This memo covers 15 crystals that contain carbon. For each one the table gives basal-plane product of resistivity and mean free path, maximum zone-centre phonon frequency without LO shift and minimum optical phonon frequency, as calculated with PBEsol in VASP.

```
crystal   structure  basal-plane product of resistivity and mean free path (×10⁻¹⁶ Ω m²)  max. phonon at Γ, no LO shift (cm⁻¹)  min. optical phonon at Γ (cm⁻¹)
TiMoC          P3m1                                                                18.99                                   672                            178.8
Zr3C2         P-3m1                                                                13.91                                   575                            124.6
LaRuC        P4/nmm                                                                12.96                                   490                             58.0
AlWCO          P3m1                                                                12.34                                   858                            112.6
VMoSiC         P3m1                                                                10.83                                   652                            209.7
LuC2         I4/mmm                                                                10.81                                  1621                            333.2
ZrHfAsC        P3m1                                                                10.76                                   533                            147.0
Nb2W2CN        P4mm                                                                10.46                                   652                            125.1
TiNbC2         R-3m                                                                10.08                                   712                            211.6
HfMo2C3       P-3m1                                                                 8.78                                   673                             79.2
ZrHf2CN2       I4mm                                                                 8.77                                   577                            136.2
TaNb2C3       P-3m1                                                                 7.77                                   665                            125.2
TaNbC2         R-3m                                                                 7.40                                   673                            105.9
Ta2NbC3       P-3m1                                                                 7.39                                   669                            109.4
TiAlC2         R-3m                                                                 7.24                                   685                            224.7
```

We could not find any clear link between basal-plane product of resistivity and mean free path and maximum zone-centre phonon frequency without LO shift in these results. Crystals that contain tantalum (3 of them) average 7.52 ×10⁻¹⁶ Ω m² in basal-plane product of resistivity and mean free path, compared with 11.33 ×10⁻¹⁶ Ω m² for the remainder. The basal-plane product of resistivity and mean free path is largest for TiMoC, at 18.99 ×10⁻¹⁶ Ω m², and smallest for TiAlC2, at 7.24 ×10⁻¹⁶ Ω m².